Computed band gap and lattice parameter a of selected crystals of space group I4/mcm that contain sulfur

Listed here are the band gap and lattice parameter a of 7 crystals of space group I4/mcm that contain sulfur, as obtained from PBEsol calculations run in VASP.

```json
[
  {"crystal": "Ba3SnS5", "band gap (eV)": 1.6, "a (Å)": 8.36},
  {"crystal": "TlS", "band gap (eV)": 0.2, "a (Å)": 7.71},
  {"crystal": "GeS2", "band gap (eV)": 0.0, "a (Å)": 5.76},
  {"crystal": "SiS2", "band gap (eV)": 0.0, "a (Å)": 5.69},
  {"crystal": "PbS2", "band gap (eV)": 0.0, "a (Å)": 6.07},
  {"crystal": "ZnPbS2", "band gap (eV)": 0.0, "a (Å)": 7.10},
  {"crystal": "SnS2", "band gap (eV)": 0.0, "a (Å)": 6.01}
]
```

In most cases, the crystals with a larger lattice parameter a are also those with a larger band gap.